## Distance to the site's neighbours and change in volume per atom of point defects in crystals that contain nitrogen

I calculated the distance to the site's neighbours and change in volume per atom of 11 point defects in crystals that contain nitrogen with PET-OMAD-S+D3(BJ), running UPET 0.3.1, and set out the values in the table below.

```
crystal      crystal structure                                                                defect  mean distance to neighbours (Å)  change in volume (%)
Al2GaN3                   P3m1                                             B-doped, cell of 48 atoms                             1.66                -2.397
AlBPN                      R3m                                             O-doped, cell of 28 atoms                             1.70                 0.223
GaAgBrN                    R3m                                            Si-doped, cell of 28 atoms                             1.77                -1.490
InAlN2                    P3m1                                            Si-doped, cell of 36 atoms                             1.77                -3.159
GaAlN2                    P3m1  Ge-doped, +1.6% biaxial strain in the (0001) plane, cell of 32 atoms                             1.90                 0.186
Sc5AlN6                   C2/m                                                               8.33% C                             2.19                 1.078
YSc2AlN4                  C2/m                         25% Zr, +1% biaxial strain in the (100) plane                             2.25                 0.271
TiSi2GeN4O2                 P1                                                                25% Cl                             2.26                 6.475
YSc5GaN7                    Cm                                                               14.3% S                             2.46                 6.909
InN                   wurtzite                                                               4.17% S                             2.48                 2.039
Pt2NCl                   P-4m2                                            Te-doped, cell of 32 atoms                             2.53                 2.148
```

Of the crystals in the table, YSc5GaN7 with 14.3% S has the largest change in volume per atom, 6.909 %, and Si-doped InAlN2 the smallest, -3.159 %. On the whole, crystals with a larger distance to the site's neighbours also have a larger change in volume per atom, although the rule is not without exceptions.

I note an exception in InN with 4.17% S and TiSi2GeN4O2 with 25% Cl. Although InN with 4.17% S has a larger distance to the site's neighbours (2.48 Å) than TiSi2GeN4O2 with 25% Cl (2.26 Å), its change in volume per atom of 2.039 % is smaller than the 6.475 % found for TiSi2GeN4O2 with 25% Cl. With a distance to the site's neighbours of 2.25 Å, YSc2AlN4 with 25% Zr is very close to TiSi2GeN4O2 with 25% Cl at 2.26 Å. The change in volume per atom, on the other hand, is 0.271 % for YSc2AlN4 with 25% Zr and 6.475 % for TiSi2GeN4O2 with 25% Cl.